Crystals of space group P3m1: calculated effective electron mass, density, effective hole mass and mean nearest-neighbour distance

For 13 crystals of space group P3m1, the effective electron mass, density, effective hole mass and mean nearest-neighbour distance were determined by calculation. The method was LAK and the code was VASP.

| crystal | electron mass (mₑ) | density (g/cm³) | hole mass (mₑ) | mean nearest-neighbour distance (Å) |
|---|---|---|---|---|
| GaBPN | 0.24 | 4.3 | 0.390 | 1.7928 |
| GaAlAs2 | 0.11 | 4.3 | 0.227 | 2.4857 |
| ZrSiC2 | 0.56 | 4.4 | 0.806 | 1.9908 |
| Zn2SeS | 0.19 | 4.6 | 0.422 | 2.3979 |
| GdScO3 | 1.05 | 6.4 | 0.975 | 2.1949 |
| TiSiC2 | 0.79 | 3.5 | 1.782 | 1.9421 |
| Al2InP3 | 0.37 | 3.2 | 0.369 | 2.4041 |
| ScBiO3 | 0.42 | 7.3 | 0.547 | 2.2473 |
| CsKSn2P2 | 0.17 | 4.0 | 0.447 | 2.9128 |
| GaAlN2 | 0.25 | 4.6 | 0.737 | 1.9153 |
| LuScO3 | 1.06 | 7.2 | 0.900 | 2.1681 |
| HfSiC2 | 0.69 | 7.2 | 1.036 | 1.9811 |
| Al2InSb3 | 0.07 | 4.5 | 0.149 | 2.7348 |

In broad terms, the effective electron mass tends to be larger where the effective hole mass is larger. CsKSn2P2 and Al2InP3 run counter to this tendency. The effective hole mass of CsKSn2P2 (0.447 mₑ) exceeds that of Al2InP3 (0.369 mₑ), whereas the effective electron mass of CsKSn2P2 (0.17 mₑ) is smaller than that of Al2InP3 (0.37 mₑ). Likewise, TiSiC2 exceeds LuScO3 in effective hole mass, with a larger value of 1.782 mₑ against 0.900 mₑ, whilst its effective electron mass of 0.79 mₑ is smaller than the 1.06 mₑ obtained for LuScO3. Averaged over the 3 crystals that contain silicon, the effective hole mass is 1.208 mₑ. For the other crystals the mean is 0.516 mₑ. The series TiSiC2 1.782 mₑ, ZrSiC2 0.806 mₑ, HfSiC2 1.036 mₑ differs only in one element, taken from successive rows of the same group, yet shows no monotonic trend in the effective hole mass.